Here 7 crystals that contain yttrium are listed with band gap, density and volume per atom. These values were calculated in VASP 6.6.1 with PBE. No calculation enters the mean atomic mass. It is fixed by the composition.

```
crystal,band gap (eV),density (g/cm³),volume per atom (Å³),mean atomic mass (u)
Y2TiCoO6 (P4/mmm),0.0,5.67,11.15,38.06
YInB2N4 (Pmm2),0.0,5.12,11.40,35.17
YSc6InN8 (Pmm2),0.3,5.00,12.14,36.59
YGa2InN4 (Cm),0.6,6.74,12.29,49.90
YAlIn2N4 (I-42m),1.1,5.56,14.98,50.19
YAg2 (I4/mmm),0.0,7.77,21.69,101.55
Y4P2S3 (P-6m2),0.0,3.82,24.79,57.08
```

Of the crystals in the table, Y4P2S3 has the largest volume per atom, at 24.79 Å³. The smallest volume per atom belongs to Y2TiCoO6, at 11.15 Å³. Crystals with a larger volume per atom mostly have a higher mean atomic mass as well. The rule has exceptions. The tendency fails for YInB2N4 and Y2TiCoO6. The volume per atom is 11.40 Å³ for YInB2N4 and 11.15 Å³ for Y2TiCoO6. The mean atomic mass is 35.17 u for YInB2N4 and 38.06 u for Y2TiCoO6, so that of YInB2N4 is lower. Crystals that contain indium number 4. Their volume per atom averages 12.70 Å³. The rest average 19.21 Å³.